For 10 crystals that contain tin we calculated the formation energy, elastic constant C44 and shear modulus with r2SCAN, using VASP. The results are collected in the table below.

```
crystal,structure,formation energy (eV/atom),C44 (GPa),shear modulus (GPa)
SnNF,half-Heusler,-0.8745,52.03,86.7
GeSnO4,F-43m,-1.4947,33.71,21.0
InNiSn,half-Heusler,-0.2070,42.15,44.9
CsSnCl3,cubic perovskite,-1.6145,6.17,11.0
GeSnO4,P-42_1m,-1.8423,118.02,119.3
SiGe2Sn,P-4m2,0.0732,56.94,47.0
CdSn3S4,Pm-3m,-0.4526,20.10,31.7
TiRu2Sn,Heusler,-0.6511,118.10,120.3
SiGeSn2O8,I-4m2,-2.0227,78.08,88.9
CaSnO3,R-3,-2.5160,61.23,61.7
```

The table shows a positive tendency between shear modulus and elastic constant C44. A higher shear modulus mostly comes with a higher elastic constant C44. SnNF and SiGe2Sn go against this tendency. The shear modulus of SnNF (86.7 GPa) is higher than that of SiGe2Sn (47.0 GPa), yet its elastic constant C44 (52.03 GPa) is lower than the elastic constant C44 of SiGe2Sn (56.94 GPa). Of the crystals listed, TiRu2Sn has the highest elastic constant C44 (118.10 GPa) and CsSnCl3 has the lowest elastic constant C44 (6.17 GPa).